**A table of estimated Vickers hardness and lattice parameter a for crystals of space group Pm**

What the table holds is the estimated Vickers hardness and lattice parameter a of 19 crystals of space group Pm, and every value comes from a PET-OMat-S+D3(BJ) calculation run in UPET.

```
crystal        estimated Vickers hardness (GPa)   a (Å)
Si5GeN8                                   16.27  7.6695
Si3Ge2SnN8                                11.72  7.8315
Si4GeSnN8                                 11.49  7.8159
AlGa3In4N8                                11.21  5.8308
Si2Ge3SnN8                                10.14  7.9375
SiGeSnN4                                   9.46  7.9179
Al2AsP                                     6.44  6.8057
Ga2B2Sb2AsP                                6.37  6.7113
Al4SbAsP2                                  5.37  6.9597
Al3InSbAsP2                                5.17  7.0699
AlGaSbAs                                   4.83  7.2382
Al2In2SbAsP2                               4.57  7.2134
AlGaInSbAs2                                4.43  7.3151
Al2GaInSb2As2                              4.08  7.3604
AlGaInSb2As                                3.96  7.5169
AlIn3SbAsP2                                3.90  7.3294
AlInSbAs                                   3.87  7.4938
Ga2In2Sb2AsP                               3.80  7.4437
AlGaInSb3                                  3.60  7.6824
```

Nothing in the table has an estimated Vickers hardness above that of Si5GeN8, 16.27 GPa, or below that of AlGaInSb3, 3.60 GPa. There is no obvious connection in this table between the estimated Vickers hardness of a crystal and its lattice parameter a. Here's one grouping: 6 crystals that contain nitrogen, with a mean estimated Vickers hardness of 11.71 GPa, and the others, with a mean of 4.65 GPa.